For 12 films with (110) faces I computed the mean nearest-neighbour distance, ionisation energy, electron affinity and minimum direct gap with LDA. The calculations were carried out in VASP, and the table summarizes the results.

| crystal | crystal structure | film | mean nearest-neighbour distance (Å) | ionisation energy (eV) | electron affinity (eV) | minimum direct gap (eV) |
|---|---|---|---|---|---|---|
| TiO2(110) | I4_1/amd | 6.6 Å | 1.8334 | 6.79 | 4.641 | 2.15 |
| GaN(110) | zinc blende | 6.3 Å | 1.8680 | 6.07 | 4.382 | 1.79 |
| MgZnO2(110) | P4/mmm | 8.4 Å | 2.0858 | 4.75 | 3.392 | 2.86 |
| AlP(110) | zinc blende | 5.8 Å | 2.3300 | 5.73 | 5.395 | 0.50 |
| AlAs(110) | zinc blende | 6.1 Å | 2.4306 | 5.54 | 5.291 | 0.52 |
| InAs(110) | zinc blende | 10.7 Å | 2.6007 | 5.04 | 4.436 | 0.60 |
| Pb5SeS4(110) | I4/mmm | 5.9 Å | 2.6947 | 4.48 | 3.268 | 1.21 |
| CdTe(110) | zinc blende | 4.5 Å | 2.7153 | 5.50 | 3.587 | 1.92 |
| InSb(110) | zinc blende | 4.6 Å | 2.7576 | 4.97 | 3.969 | 1.29 |
| PbSe(110) | rock salt | 4.4 Å | 2.7942 | 4.96 | 3.545 | 1.67 |
| BaS(110) | rock salt | 17.8 Å | 3.0676 | 4.03 | 2.529 | 1.60 |
| RbBr(110) | CsCl type | 22.4 Å | 3.4250 | 5.44 | 1.698 | 3.74 |

At 3.4250 Å, the mean nearest-neighbour distance of RbBr(110) is the largest in the table. The smallest mean nearest-neighbour distance, 1.8334 Å, belongs to TiO2(110). As a rule, though not without exception, a crystal with a larger electron affinity has a smaller mean nearest-neighbour distance here. An exception is AlAs(110): its electron affinity of 5.291 eV is larger than that of GaN(110) (4.382 eV), but its mean nearest-neighbour distance is larger, 2.4306 Å compared with 1.8680 Å. The comparison of InAs(110) with MgZnO2(110) runs against the tendency too: the electron affinity is larger for InAs(110) (4.436 eV) than for MgZnO2(110) (3.392 eV), but the mean nearest-neighbour distance of InAs(110) (2.6007 Å) is larger than the 2.0858 Å I calculate for MgZnO2(110). Although the electron affinity is almost equal for GaN(110) (4.382 eV) and InAs(110) (4.436 eV), the mean nearest-neighbour distance is 1.8680 Å for the former and 2.6007 Å for the latter.